### Calculated band gaps for crystals that contain magnesium

Using FLEUR MaX-R8.1 with LDA, the band gaps were calculated for 8 crystals that contain magnesium. The table below shows what came out. The atomic positions and cell shapes come from an earlier relaxation with PBEsol. We should keep in mind that the mean atomic mass is not a calculated result. It is simply read off from the formula. Keep in mind that LDA usually gives band gaps that are smaller than measured band gaps.

| crystal | band gap (eV) | mean atomic mass (u) |
|---|---|---|
| MgCd2Se3 (I-4m2) | 0.9 | 81.01 |
| EuMg2Bi2 (P-3m1) | 0.0 | 123.71 |
| SrMgCuBi2 (P3m1) | 0.0 | 118.69 |
| MgNi3C (Pm-3m) | 0.0 | 42.48 |
| CaMg3F8 (Pm-3m) | 6.0 | 22.08 |
| MgZn3O4 (P3m1) | 1.2 | 35.56 |
| Mg3CdO4 (Amm2) | 1.7 | 31.17 |
| MgZnO2 (Cmmm) | 2.0 | 30.42 |

There is a tendency in the table: where the mean atomic mass is higher, the band gap is usually smaller. It is a tendency, not a strict law, so some crystals may not follow it. MgCd2Se3 does not follow this pattern. Its mean atomic mass of 81.01 u is higher than the 42.48 u of MgNi3C, yet its band gap, 0.9 eV, is larger than that of MgNi3C (0.0 eV).